For 14 crystals of three elements, effective electron mass, minimum direct gap and effective hole mass were calculated with mBJ, using VASP 6.6.1. The results are collected below. The calculations start from structures that had already been relaxed with PBEsol. The mean atomic mass needs no calculation, since it follows from each formula.

\begin{tabular}{lrrrrr}
\hline
crystal & structure & electron mass (mₑ) & mean atomic mass (u) & minimum direct gap (eV) & hole mass (mₑ) \\
\hline
HfSiC2 & P6\_3mc & 0.4 & 57.65 & 1.77 & 0.63 \\
K2Sn2Se5 & C2/c & 0.6 & 78.94 & 1.77 & 1.01 \\
GaBP2 & P-4m2 & 0.3 & 35.62 & 1.47 & 0.30 \\
Ga2BP3 & I-4m2 & 0.4 & 40.53 & 1.44 & 0.31 \\
NbGaO4 & Cmmm & 0.9 & 37.77 & 2.65 & 2.04 \\
HfGe5N8 & R-3m & 0.2 & 46.69 & 2.11 & 0.58 \\
ScAgTe2 & R3m & 0.6 & 102.01 & 1.32 & 0.30 \\
GeTeO4 & Cmmm & 0.8 & 44.04 & 2.27 & 0.65 \\
Zn3CdS4 & P3m1 & 0.3 & 54.60 & 2.93 & 0.85 \\
AlInS3 & R3c & 0.2 & 47.60 & 2.87 & 0.80 \\
Li8HfO6 & R-3 & 2.2 & 22.00 & 7.41 & 1.84 \\
Ga3As2P & P3m1 & 0.2 & 65.00 & 1.88 & 0.22 \\
Al2BP3 & I-4m2 & 0.4 & 26.28 & 1.77 & 0.41 \\
Al3GaSb4 & P3m1 & 0.1 & 79.71 & 1.05 & 0.22 \\
\hline
\end{tabular}

For most crystals, the larger the minimum direct gap, the larger the effective hole mass. The trend does not always hold. Ga3As2P has a larger minimum direct gap than Ga2BP3 (1.88 eV against 1.44 eV), yet its effective hole mass is smaller: 0.22 mₑ compared with 0.31 mₑ.